### Table of lattice parameter b, density of states near the Fermi level and mean nearest-neighbour distance for crystals of space group Cmmm that contain oxygen

Below are 6 crystals of space group Cmmm that contain oxygen with their lattice parameter b, density of states near the Fermi level and mean nearest-neighbour distance, each calculated with PBEsol+U using VASP 6.6.1.

| crystal | b (Å) | DOS within 0.2 eV of the Fermi level (states/eV per atom) | mean nearest-neighbour distance (Å) |
|---|---|---|---|
| ScWO4 | 6.96 | 0.35 | 1.9733 |
| LaWO4 | 7.15 | 0.39 | 2.0246 |
| TaNbO4 | 6.98 | 0.46 | 2.0107 |
| LuWO4 | 6.85 | 0.47 | 1.9928 |
| NbMoO4 | 7.01 | 0.49 | 1.9845 |
| VRuO4 | 6.64 | 0.56 | 1.9134 |

The lattice parameter b and the mean nearest-neighbour distance mostly rise together: a larger lattice parameter b usually comes with a larger mean nearest-neighbour distance. ScWO4 runs against this trend. Its lattice parameter b is larger than that of LuWO4 (6.96 Å against 6.85 Å), yet its mean nearest-neighbour distance is smaller (1.9733 Å against 1.9928 Å). The table places LaWO4 at the top in mean nearest-neighbour distance with 2.0246 Å and VRuO4 at the bottom with 1.9134 Å.